**Point defects in crystals that contain germanium compared by outward shift of the neighbours and gap between filled and empty levels**

The outward shift of the neighbours and gap between filled and empty levels of 9 point defects in crystals that contain germanium were calculated with PBE in GPAW and are gathered in the table that follows.

| crystal | crystal structure | defect | mean outward shift of neighbours (Å) | gap between filled and empty levels (eV) |
|---|---|---|---|---|
| Si4Ge5Sn | Cm | Si vacancy (site 2 of 4), cell of 29 atoms | -0.53 | 0.000 |
| Si5Ge | P3m1 | Ge vacancy, cell of 23 atoms | -0.15 | 0.000 |
| Si5Ge7 | Cm | Si vacancy (site 4 of 5), cell of 35 atoms | -0.25 | 0.000 |
| GeP | – | P vacancy (site 3 of 3), sheet, cell of 35 atoms | -0.15 | 0.000 |
| Si3Ge | Cm | Ge vacancy (site 2 of 2), cell of 31 atoms | 0.17 | 0.242 |
| SiGe4 | C2/m | Si-on-Ge antisite (site 3 of 4), cell of 30 atoms | -0.05 | 0.296 |
| Si7Ge | Cm | Ge-on-Si antisite (site 7 of 7), cell of 32 atoms | 0.04 | 0.365 |
| GeSnO4 | Cmmm | O vacancy (next to 1 Ge and 2 Sn), cell of 23 atoms | -0.09 | 1.299 |
| Ge2SeS | – | S-on-Se antisite, sheet, cell of 32 atoms | -0.05 | 1.390 |

A mean gap between filled and empty levels of 0.150 eV is found for the 6 crystals that contain silicon, compared with 0.896 eV for all other entries. As a rule, though with exceptions, a crystal whose gap between filled and empty levels is larger also has a larger outward shift of the neighbours. Among the crystals that break the pattern are the O vacancy in GeSnO4 and the Ge vacancy in Si3Ge, where a larger gap between filled and empty levels for the O vacancy in GeSnO4 (1.299 eV against 0.242 eV) goes with a smaller outward shift of the neighbours (-0.09 Å against 0.17 Å).